Crystals that contain magnesium: Debye temperature, longitudinal speed of sound, volume per atom and shear modulus

The following table brings together 9 crystals that contain magnesium, with Debye temperature, longitudinal speed of sound, volume per atom and shear modulus for each, as calculated with r2SCAN in the program VASP 6.6.1.

```
crystal       structure  elastic Debye temperature (K)  longitudinal speed of sound (km/s)  volume per atom (Å³)  shear modulus (GPa)
MgTiN2            I-42d                            635                               8.478                12.474                65.06
MgCd3O4           Pm-3m                            426                               5.758                12.476                62.25
MgGeSbAs     I2_12_12_1                            260                               4.376                27.853                24.62
MgS            wurtzite                            378                               6.553                22.577                21.11
Mg3Sb2            P-3m1                            246                               4.238                26.175                19.23
Mg2TeS            I-42d                            259                               4.760                27.582                17.23
MgCdSe2             R3m                            213                               4.051                27.516                16.43
MgHgSe2           P-4m2                            183                               3.522                27.836                15.58
CaMgInAgSe4         I-4                            165                               3.665                29.244                 9.72
```

At one end of the range stands CaMgInAgSe4, whose volume per atom of 29.244 Å³ is the largest here. At the other end is MgTiN2, with 12.474 Å³. Broadly speaking, a higher Debye temperature goes hand in hand with a smaller volume per atom in this table. The comparison between MgGeSbAs and MgCdSe2 breaks the pattern. The Debye temperature is 260 K for MgGeSbAs and 213 K for MgCdSe2, but the volume per atom of MgGeSbAs, 27.853 Å³, is larger than the 27.516 Å³ found for MgCdSe2.